Table of computed distance to the site's neighbours and substitution energy for point defects in crystals that contain oxygen

Below we give the distance to the site's neighbours and substitution energy for 10 point defects in crystals that contain oxygen, as calculated with PBEsol in VASP 6.6.1.

| crystal | crystal structure | defect | mean distance to neighbours (Å) | substitution energy (eV) |
|---|---|---|---|---|
| KLaTi2O6 | P4/mmm | Cl-doped, cell of 40 atoms | 2.306 | 3.2 |
| AlGa2InO6 | R3 | Sn-doped, cell of 40 atoms | 2.170 | 1.4 |
| MgO | rock salt | Li-doped, cell of 32 atoms | 2.148 | 3.5 |
| TiO2 | P3_121 | Hf-doped, cell of 27 atoms | 1.934 | -0.7 |
| TiGeO4 | Cmmm | Pd-doped, cell of 24 atoms | 1.974 | 3.9 |
| NiO | R-3m | Cr-doped, cell of 28 atoms | 2.007 | -1.5 |
| Zr2HfTiO8 | I-4 | Fe-doped, cell of 48 atoms | 1.775 | 7.3 |
| ZnBe3SeO3 | Pm | In-doped, cell of 32 atoms | 2.229 | 1.4 |
| Mg2SiO4 | spinel | Al-doped, cell of 28 atoms | 1.793 | 2.4 |
| AlCuO2 | P6_3/mmc | Se-doped, cell of 32 atoms | 2.398 | 5.7 |

The distance to the site's neighbours ranges from 1.775 Å for Fe-doped Zr2HfTiO8 to 2.398 Å for Se-doped AlCuO2. In this set, the substitution energy does not follow the distance to the site's neighbours in any evident way. The defects carry no charge, and we compute their energies with the pure elements as the reservoir for exchanged atoms.